Density, mean nearest-neighbour distance and minimum direct gap across crystals that contain carbon

Computed with PBEsol (GPAW): density, mean nearest-neighbour distance and minimum direct gap for 12 crystals that contain carbon. Mean atomic masses are from the formulas, not from the runs.

```
crystal    structure  density (g/cm³)  mean atomic mass (u)  mean nearest-neighbour distance (Å)  minimum direct gap (eV)
Cs4CuRhC4      P-3m1             4.43                    75                                2.212                     0.98
BaGeCO          P3m1             5.64                    59                                2.083                     1.10
Sc2SeC           R3m             3.66                    45                                2.232                     0.65
SnCO4             Cc             4.52                    32                                1.485                     2.59
Si5Ge2C3          C2             3.84                    32                                2.011                     0.48
ZnCO3           R-3c             4.47                    25                                1.453                     4.59
TiCO4          F-43m             2.10                    21                                1.444                     3.81
KCNO             R3m             1.72                    20                                1.594                     4.71
Mg2C3           Pnnm             2.25                    17                                1.674                     2.60
CO2            I-42d             3.21                    15                                1.394                     8.04
CO2               C2             2.66                    15                                1.386                     7.61
LiC         I4_1/acd             1.35                     9                                1.732                     3.43
```

Where the density is higher, the mean atomic mass is mostly higher as well. ZnCO3 breaks the pattern relative to Sc2SeC, with a higher density (4.47 g/cm³ vs 3.66 g/cm³) but a lower mean atomic mass (25 u vs 45 u). Sc2SeC has heavier atoms than ZnCO3 but is still less dense. Its atoms take up more room, 20.5 Å³ against 9.3 Å³, and with density being mean atomic mass over volume per atom, that settles it.